Here are calculated maximum atomic spin moment and gap between filled and empty levels for 8 antimony-doped crystals that contain oxygen. The calculations were done with PBE in CP2K. The crystal structures were relaxed with PBEsol before these calculations.

| crystal | crystal structure | defect | max. spin moment of an atom (μB) | gap between filled and empty levels (eV) |
|---|---|---|---|---|
| ZrTi2Pb3O9 | Pm | Sb-doped, cell of 30 atoms | 0.367 | 0.0 |
| ZrHfGe2O8 | I-4m2 | Sb-doped, cell of 36 atoms | 0.357 | 0.0 |
| TiSnO4 | F-43m | Sb-doped, cell of 24 atoms | 0.395 | 0.2 |
| Zr2HfTiO8 | I-4 | Sb-doped, cell of 48 atoms | 0.478 | 0.2 |
| TiMnO3 | R-3 | Sb-doped, cell of 40 atoms | 4.616 | 0.3 |
| SiGe2SnO8 | C2 | Sb-doped, cell of 24 atoms | 0.448 | 0.3 |
| TiSiO4 | P2 | Sb-doped, cell of 36 atoms | 0.525 | 0.8 |
| SiO2 | P4_32_12 | Sb-doped, cell of 24 atoms | 0.466 | 0.8 |

As a rule, the larger the gap between filled and empty levels, the larger the maximum atomic spin moment, although the trend is not strict. Sb-doped SiGe2SnO8 does not fit the trend. Compared with Sb-doped Zr2HfTiO8, its gap between filled and empty levels is larger (0.3 eV against 0.2 eV), while its maximum atomic spin moment is smaller (0.448 μB against 0.478 μB). A further case is Sb-doped SiO2 compared with Sb-doped TiMnO3. Its gap between filled and empty levels is larger (0.8 eV versus 0.3 eV), and still the maximum atomic spin moment comes out smaller for Sb-doped SiO2, at 0.466 μB against 4.616 μB for Sb-doped TiMnO3. Of all entries, Sb-doped TiMnO3 has the largest maximum atomic spin moment, at 4.616 μB, and Sb-doped ZrHfGe2O8 has the smallest, at 0.357 μB.